## Crystals that contain tungsten: Fermi velocity and mean nearest-neighbour distance

The table holds calculated Fermi velocity and mean nearest-neighbour distance for 11 crystals that contain tungsten. All runs used PBEsol in VASP.

| crystal | mean Fermi velocity (×10⁵ m/s) | mean nearest-neighbour distance (Å) |
|---|---|---|
| WN (rock salt) | 8.43 | 2.16 |
| TaWC2 (R-3m) | 7.54 | 2.19 |
| W2C (CdI2 type) | 6.90 | 2.11 |
| HfWC2 (R-3m) | 6.25 | 2.21 |
| VWC2 (R-3m) | 5.70 | 2.11 |
| NiWMo2 (Cmm2) | 4.66 | 2.56 |
| CuW (Pmma) | 4.58 | 2.62 |
| AlW (Cmcm) | 3.93 | 2.59 |
| AgW (CsCl type) | 3.87 | 2.75 |
| Ti2W (I4/mmm) | 2.75 | 2.69 |
| NiW2 (I4/mmm) | 2.12 | 2.64 |

Of all entries, WN shows the highest Fermi velocity, 8.43 ×10⁵ m/s. At the other end is NiW2, with 2.12 ×10⁵ m/s. Where the Fermi velocity is higher, the mean nearest-neighbour distance is usually smaller. TaWC2 and VWC2 do not fit the tendency. With 7.54 ×10⁵ m/s against 5.70 ×10⁵ m/s, TaWC2 has the higher Fermi velocity, while its mean nearest-neighbour distance of 2.19 Å is larger than the 2.11 Å of VWC2.